The table below lists the bulk modulus, mean nearest-neighbour distance, elastic constant C13 and formation energy of 7 crystals of three elements, calculated with SevenNet-0 in SevenNet.

<table>
<tr><th>crystal</th><th>structure</th><th>bulk modulus (GPa)</th><th>mean nearest-neighbour distance (Å)</th><th>C13 (GPa)</th><th>formation energy (eV/atom)</th></tr>
<tr><td>Cu2AgRu</td><td>P3m1</td><td>117.6</td><td>2.585</td><td>76.17</td><td>0.28</td></tr>
<tr><td>CoNi2Pd</td><td>I4/mmm</td><td>198.0</td><td>2.575</td><td>172.96</td><td>0.09</td></tr>
<tr><td>Zn6As3P</td><td>R-3m</td><td>62.4</td><td>2.505</td><td>47.17</td><td>-0.03</td></tr>
<tr><td>ZrHfB2</td><td>P4/mmm</td><td>157.4</td><td>2.437</td><td>54.36</td><td>-0.40</td></tr>
<tr><td>CuOsO3</td><td>R-3c</td><td>204.9</td><td>1.936</td><td>170.19</td><td>-0.75</td></tr>
<tr><td>HfZnO3</td><td>R3c</td><td>181.9</td><td>2.030</td><td>126.47</td><td>-2.67</td></tr>
<tr><td>La5YO9</td><td>R3</td><td>111.3</td><td>2.383</td><td>77.97</td><td>-3.47</td></tr>
</table>

Of all entries, CoNi2Pd has the highest elastic constant C13 at 172.96 GPa, while Zn6As3P has the lowest at 47.17 GPa. Elastic constant C13 and bulk modulus tend to rise together here, with some exceptions. Compare La5YO9 with ZrHfB2. The elastic constant C13 of La5YO9 is higher (77.97 GPa against 54.36 GPa), yet its bulk modulus (111.3 GPa) is lower than that of ZrHfB2 (157.4 GPa).